**Calculated Debye temperature, elastic constant C44, volume per atom and shear modulus of crystals that contain antimony**

For 19 crystals that contain antimony, Debye temperature, elastic constant C44, volume per atom and shear modulus were computed with UPET at the PET-MAD-S 1.6 level and are collected below.

```
crystal         structure  elastic Debye temperature (K)  C44 (GPa)  volume per atom (Å³)  shear modulus (GPa)
Al6SbAs3P2           P3m1                          390.5       32.4                23.128                   39
NaSbN2              I-42d                          360.9       57.8                15.565                   34
Al5Sb3As2           I-4m2                          316.9       43.6                26.765                   33
LiZnSb       half-Heusler                          291.1       36.9                21.150                   30
Be2SiSnSb4            I-4                          289.3       44.2                26.210                   35
ZnSiSb2             I-42d                          269.4       39.8                27.462                   31
CuSbS2               P3m1                          267.9       21.3                20.519                   24
AlIn2SbAs2          I-4m2                          251.9       36.3                28.386                   28
In3SbP2              P3m1                          243.3       23.4                28.565                   26
Al3Ga4InSb8           R3m                          243.0       22.8                29.884                   26
GaIn5SbAs5           P3m1                          235.9       22.4                28.521                   26
ScGaSb2              R-3m                          234.8       34.8                24.909                   25
Ga4CdSb4Se            R3m                          233.7       22.9                28.923                   26
Al2In3Sb4P            R3m                          230.3       21.6                30.744                   23
Ga2InSb3             P3m1                          223.8       22.2                30.950                   25
BaRh2Sb2           I4/mmm                          186.7       22.9                25.233                   21
In3AgSb2Te2         P-4m2                          165.2       18.0                34.527                   15
Ba2SbI             P4/mmm                          164.7        8.2                44.127                   15
LiAg4Sb2             R-3m                          126.4        4.1                20.365                    8
```

Across the set, Debye temperature spans 126.4 K (LiAg4Sb2) to 390.5 K (Al6SbAs3P2). A higher shear modulus mostly goes with a higher Debye temperature, though not in every case. Compared with CuSbS2, Ga4CdSb4Se has a higher shear modulus (26 GPa versus 24 GPa) and yet a lower Debye temperature (233.7 K versus 267.9 K). On average, Debye temperature is 298.8 K for the 4 crystals that contain arsenic and 235.4 K for the rest.